Maximum shift of a host atom, defect formation energy and outward shift of the neighbours of point defects in crystals that contain gallium

Here we look at 16 point defects in crystals that contain gallium. For each of them the table gives the maximum shift of a host atom, defect formation energy and outward shift of the neighbours, calculated with PBE in GPAW.

| crystal | crystal structure | defect | max. shift of a host atom (Å) | defect formation energy (eV) | mean outward shift of neighbours (Å) |
|---|---|---|---|---|---|
| Ga2TeS2 | I4_1md | Ga vacancy, cell of 29 atoms | 1.143 | 2.8 | -0.28 |
| Ga2BiAs | P-4m2 | As-on-Bi antisite, cell of 32 atoms | 0.186 | -0.7 | -0.19 |
| Al4GaAs5 | Imm2 | Al vacancy (site 1 of 2), cell of 29 atoms | 0.255 | 3.9 | -0.18 |
| GaInSbAs | R3m | As-on-Sb antisite, cell of 28 atoms | 0.136 | -0.5 | -0.13 |
| Ga4Sb3As | Amm2 | As-on-Sb antisite (site 1 of 2), cell of 32 atoms | 0.130 | -0.3 | -0.13 |
| Al3Ga3Fe2 | P2/m | Ga vacancy (site 1 of 3), cell of 31 atoms | 0.291 | 2.5 | -0.03 |
| GaF3 | R-3c | Ga vacancy, cell of 31 atoms | 0.612 | 3.3 | -0.02 |
| AlGa2As3 | I-4m2 | Al-on-Ga antisite, cell of 54 atoms | 0.013 | -0.3 | -0.01 |
| Ga4SbAs3 | P-43m | Ga-on-As antisite, cell of 32 atoms | 0.107 | 1.7 | -0.01 |
| AlGaS3 | C2/m | S vacancy (next to 3 Al and 1 Ga), cell of 29 atoms | 0.897 | 2.3 | 0.00 |
| YGa2 | P6/mmm | Y vacancy, cell of 23 atoms | 0.038 | 1.7 | 0.00 |
| AlGaInAs3 | P3m1 | As-on-In antisite, cell of 24 atoms | 0.073 | 1.4 | 0.00 |
| GaIn3As4 | P-43m | In-on-As antisite, cell of 32 atoms | 0.137 | 2.1 | 0.11 |
| Ga3AlAs4 | Cm | As-on-Ga antisite (site 1 of 3), cell of 32 atoms | 0.149 | 1.9 | 0.12 |
| Al2GaAs2P | P3m1 | As-on-Al antisite (next to 3 As and 1 P), cell of 24 atoms | 0.136 | 2.3 | 0.13 |
| Ga2Cu2Se3S | C2 | S vacancy, cell of 31 atoms | 0.755 | 2.5 | 0.14 |

In this table the maximum shift of a host atom and the outward shift of the neighbours show no clear relation to each other. The As-on-Sb antisite in GaInSbAs and the In-on-As antisite in GaIn3As4 have nearly the same maximum shift of a host atom (0.136 Å and 0.137 Å), but clearly different outward shifts of the neighbours: -0.13 Å and 0.11 Å. Here we consider neutral defects only, and the energies assume that atoms are exchanged with the pure elements.